### Comparing maximum atomic spin moment and surface energy in films with (100) faces

Each row is one of 9 films with (100) faces, with its maximum atomic spin moment and surface energy as calculated with PBEsol in VASP.

| crystal | crystal structure | film | max. spin moment of an atom (μB) | surface energy (J/m²) |
|---|---|---|---|---|
| Co4Ni(100) | C2/m | 3.5 Å | 1.8 | 2.82 |
| CoNiCu(100) | I4mm | 4.9 Å | 1.8 | 2.48 |
| Co2NiPt3(100) | C2/m | 6.5 Å | 2.0 | 2.10 |
| TiVNiGe(100) | Pmn2_1 | 6.3 Å | 1.6 | 1.98 |
| VMnAs(100) | P4/nmm | 8.9 Å | 3.3 | 1.71 |
| MgMnGe(100) | P4/nmm | 3.8 Å | 2.9 | 1.46 |
| RbZrFeAs2(100) | I-4m2 | 6.3 Å | 2.5 | 0.96 |
| VSnO4(100) | Cmmm | 13.0 Å | 1.0 | 0.94 |
| TiVO4(100) | I-4m2 | 3.7 Å | 0.5 | 0.53 |

Of all the crystals here, Co4Ni(100) gives the highest surface energy, 2.82 J/m², and TiVO4(100) the lowest surface energy, 0.53 J/m². There is no obvious connection in this table between the maximum atomic spin moment of a crystal and its surface energy. If we take just the 4 crystals that contain nickel, their surface energy averages 2.34 J/m², against 1.12 J/m² for the other crystals.